For 9 crystals that contain oxygen, the table shows the band gaps. These were obtained from PBE+D3(BJ) calculations in GPAW. The mean atomic mass in the table was not calculated. It is taken from the formula.

```
crystal           mean atomic mass (u)  band gap (eV)
As2Te2O (P4/nmm)                 84.21          0.000
ReSnTeO8 (P3m1)                  50.96          0.000
AuO2 (I4_1/amd)                  76.32          0.000
CdCuSnO3 (P4mm)                  57.11          0.000
Sn3PbO4 (Pmm2)                   78.42          0.234
TiBiO3 (R-3)                     60.97          0.779
V2O5 (Cmcm)                      25.98          2.086
VOF3 (Pnc2)                      24.79          2.161
Nb2O5 (Pmmn)                     37.97          2.256
```

As a tendency, the mean atomic mass is lower in crystals whose band gap is larger. This does not hold for every pair. Sn3PbO4 and ReSnTeO8 go against this tendency. The band gap of Sn3PbO4 is larger, 0.234 eV against 0.000 eV. Yet its mean atomic mass is higher, 78.42 u against 50.96 u. The mean band gap is 0.078 eV for the 3 crystals that contain tin. It is 1.214 eV for the remaining crystals.